We calculated the volume per atom and density for 8 crystals of two elements, using PET-MAD-S 1.6 in UPET 0.3.1, and collected the results in the table that follows. We didn't calculate the mean atomic mass. You can read it off the chemical formula.

| crystal | structure | mean atomic mass (u) | volume per atom (Å³) | density (g/cm³) |
|---|---|---|---|---|
| CdF2 | P3_121 | 50 | 12.83 | 6.5 |
| ZnO | P6_422 | 41 | 10.57 | 6.4 |
| Ti2Cd | I4/mmm | 69 | 18.16 | 6.3 |
| CaGa5 | F-43m | 65 | 19.71 | 5.5 |
| SrH2 | fluorite | 30 | 16.50 | 3.0 |
| TiO2 | Pnma | 27 | 15.95 | 2.8 |
| TiO2 | P3_121 | 27 | 19.75 | 2.2 |
| YCl3 | ReO3 type | 49 | 36.61 | 2.2 |

YCl3 comes out with the largest volume per atom in the table, 36.61 Å³, while ZnO has the smallest, 10.57 Å³. If you sort by density, the volumes per atom tend to drop as you go, so a higher density mostly goes with a smaller volume per atom. Compare Ti2Cd with TiO2 (Pnma). The density is higher for Ti2Cd (6.3 g/cm³ against 2.8 g/cm³), but the volume per atom of Ti2Cd is larger (18.16 Å³ against 15.95 Å³). Although each atom in Ti2Cd takes up more room than in TiO2 (Pnma), the mean atomic mass of Ti2Cd is 69 u against 27 u, and that heavier mass is what makes Ti2Cd the denser crystal.